Change in volume per atom and distance to the site's neighbours for a set of point defects in crystals that contain oxygen

The table below lists the change in volume per atom and distance to the site's neighbours of 8 point defects in crystals that contain oxygen, all calculated with WC in Quantum ESPRESSO 7.5.

| crystal | crystal structure | defect | change in volume (%) | mean distance to neighbours (Å) |
|---|---|---|---|---|
| SrTiO3 | cubic perovskite | Ni-doped, cell of 40 atoms | -1.52 | 1.8966 |
| LaAlO3 | R-3c | 25% Ni | 0.70 | 1.9369 |
| LiNbO3 | R3c | 25% Cu | 1.07 | 2.3887 |
| KLaTi2O6 | P4/mmm | 16.7% N | 1.76 | 2.0174 |
| BaZrO3 | cubic perovskite | 16.7% P | 11.30 | 2.6017 |
| GeO2 | rutile | 25% F | 14.95 | 2.2168 |
| BaSrTi2O6 | Amm2 | 16.7% P | 17.78 | 2.5166 |
| Ba2PbO4 | I4/mmm | 25% Cl | 29.45 | 2.6057 |

The change in volume per atom ranges from -1.52 % for Ni-doped SrTiO3 to 29.45 % for Ba2PbO4 with 25% Cl. A larger distance to the site's neighbours generally goes along with a larger change in volume per atom in this set. Not every pair follows this pattern. Although LiNbO3 with 25% Cu has a larger distance to the site's neighbours than KLaTi2O6 with 16.7% N, 2.3887 Å versus 2.0174 Å, its change in volume per atom of 1.07 % is smaller than that of KLaTi2O6 with 16.7% N, which is 1.76 %. Averaged over the 3 crystals that contain barium, the change in volume per atom is 19.51 %, while the remaining crystals average 3.39 %.